The table below lists the bulk modulus and volume per atom of 6 crystals that contain zinc, all calculated with MACE-MPA-0 in MACE 0.3.16.

| crystal | bulk modulus (GPa) | volume per atom (Å³) |
|---|---|---|
| ZnFe5 (Cmmm) | 172.56 | 12.14 |
| Mg2ZnCdO4 (Imm2) | 143.70 | 10.93 |
| Zn8Ag3Au5 (Pm-3m) | 105.62 | 16.10 |
| CaZnCu4O6 (Pmm2) | 75.10 | 11.64 |
| Zn3HgSe2S2 (P3m1) | 57.40 | 23.63 |
| LiZnGe (P6_3mc) | 47.18 | 16.72 |

- Of all the crystals in the table, ZnFe5 has the highest bulk modulus, 172.56 GPa, and LiZnGe the lowest, 47.18 GPa.
- If we order the crystals by bulk modulus, the volume per atom mostly decreases along the list, so a higher bulk modulus tends to come with a smaller volume per atom.
- A case that runs against it is ZnFe5, whose bulk modulus of 172.56 GPa exceeds the 143.70 GPa of Mg2ZnCdO4, while its volume per atom of 12.14 Å³ is larger than the value for Mg2ZnCdO4, 10.93 Å³.